Notes on crystals that contain lead: formation energy, density of states near the Fermi level and volume per atom

This table gives the formation energy, density of states near the Fermi level and volume per atom of 8 crystals that contain lead. The values are results of calculations with PBE in GPAW 26.7.0.

\begin{tabular}{lrrr}
\hline
crystal & formation energy (eV/atom) & DOS within 0.2 eV of the Fermi level (states/eV per atom) & volume per atom (Å³) \\
\hline
Rh6GePb (P-6m2) & -0.0414 & 0.9 & 15.38 \\
BaV2PbSe6 (P-6m2) & -0.8110 & 0.8 & 24.70 \\
SnPbAsP (R3m) & 0.1534 & 0.5 & 30.12 \\
Zn2PbBi (Pm) & 0.1011 & 0.4 & 24.30 \\
SiSn2Pb (P3m1) & 0.2318 & 0.2 & 33.36 \\
Li4Mg2SnPb (R-3m) & -0.3039 & 0.2 & 19.21 \\
SiSn2Pb (Pmm2) & 0.2127 & 0.1 & 33.55 \\
SiGePbC (R3m) & 0.5736 & 0.1 & 20.49 \\
\hline
\end{tabular}

On the whole, the formation energy is lower where the density of states near the Fermi level is higher. This is a tendency, not a law. Compare SnPbAsP and Li4Mg2SnPb. The density of states near the Fermi level of SnPbAsP is higher, at 0.5 states/eV per atom against 0.2 states/eV per atom. Yet its formation energy is higher: 0.1534 eV/atom against −0.3039 eV/atom. The mean density of states near the Fermi level is 0.1 states/eV per atom among the 3 crystals that contain silicon. It is 0.6 states/eV per atom among all other entries.